Maximum zone-centre phonon frequency without LO shift, density and minimum optical phonon frequency of crystals of space group I-4m2

The table lists maximum zone-centre phonon frequency without LO shift, density and minimum optical phonon frequency for 20 crystals of space group I-4m2, calculated at the SevenNet-l3i5 level with SevenNet.

```
crystal,"max. phonon at Γ, no LO shift (cm⁻¹)",density (g/cm³),min. optical phonon at Γ (cm⁻¹)
YVSi2O8,1023.22,4.04,-261.27
HfSi2SnO8,968.21,6.06,132.62
ErNbO4,661.00,6.00,-152.27
ScNbO4,633.59,4.09,-45.62
Ag2PdGeO4,610.86,7.53,-315.05
HfVO4,610.10,6.32,-198.84
MgZn2O3,566.11,4.56,117.74
ZrHf2TiN4,537.15,10.04,125.14
ZrHfNiSi2,494.08,7.58,-105.51
Be4HgTe5,462.42,5.75,27.02
ErAgSO,402.67,7.50,-239.62
EuAl3Ga,352.11,4.68,-38.27
Si2Ge3Sn,337.43,4.50,67.62
Al5In2Sb7,279.48,4.51,26.62
GeBi2S4,213.61,5.84,-159.21
NiPtGe,211.82,11.66,92.59
Zn5Te4Se,190.80,5.37,42.00
CdHg2Te2Se,144.00,6.76,23.75
GeSb2Se4,143.78,5.61,-111.42
GeBi2Te4,106.79,6.95,-80.67
```

Here the maximum zone-centre phonon frequency without LO shift does not follow the density in any evident way. NiPtGe has the highest density (11.66 g/cm³), YVSi2O8 the lowest (4.04 g/cm³).

In the phonon table, a negative frequency stands for an imaginary one, which shows that the structure is not stable in this form.